Defect formation energy, maximum shift of a host atom, outward shift of the neighbours and density of states near the Fermi level of nitrogen vacancies in crystals that contain nitrogen: Calculated Values

The table lists the defect formation energy, maximum shift of a host atom, outward shift of the neighbours and density of states near the Fermi level of 8 nitrogen vacancies in crystals that contain nitrogen, calculated with PBE in VASP.

\begin{tabular}{lrrrrrr}
\hline
crystal & crystal structure & defect & defect formation energy (eV) & max. shift of a host atom (Å) & mean outward shift of neighbours (Å) & DOS within 0.4 eV of the Fermi level (states/eV per atom) \\
\hline
Hf3TiC3N & R3m & N vacancy, cell of 31 atoms & 3.4 & 0.040 & 0.038 & 0.186 \\
TaN & NiAs type & N vacancy, cell of 35 atoms & 2.6 & 0.049 & -0.013 & 0.237 \\
Zr2Hf3N5 & C2/m & N vacancy (next to 5 Hf and 1 Zr), cell of 29 atoms & 3.3 & 0.054 & 0.041 & 0.339 \\
ZrN & I4/mmm & N vacancy, −3\% biaxial strain in the (001) plane, cell of 31 atoms & -0.4 & 0.066 & 0.026 & 0.340 \\
ZrHf3Nb2N6 & P3m1 & N vacancy (site 1 of 6), cell of 35 atoms & 3.2 & 0.087 & 0.038 & 0.345 \\
TaW3N4 & Amm2 & N vacancy (next to 1 Ta and 5 W), cell of 23 atoms & 0.3 & 0.086 & -0.015 & 0.355 \\
HfTi2N3 & P-3m1 & N vacancy (next to 6 Ti), cell of 23 atoms & 2.7 & 0.077 & 0.077 & 0.424 \\
CaRuN2 & R3m & N vacancy (4-fold site), cell of 27 atoms & 0.6 & 0.204 & 0.204 & 0.595 \\
\hline
\end{tabular}

The N vacancy in CaRuN2 has the largest maximum shift of a host atom, 0.204 Å, while the N vacancy in Hf3TiC3N has the smallest, 0.040 Å. The density of states near the Fermi level and the maximum shift of a host atom mostly rise together across the table. The N vacancy in HfTi2N3 and the N vacancy in ZrHf3Nb2N6 run against this tendency: the N vacancy in HfTi2N3 has the higher density of states near the Fermi level (0.424 states/eV per atom against 0.345 states/eV per atom), yet its maximum shift of a host atom is smaller, 0.077 Å against 0.087 Å.

Only neutral defects are considered. Atoms are exchanged with the pure elements in the energies given.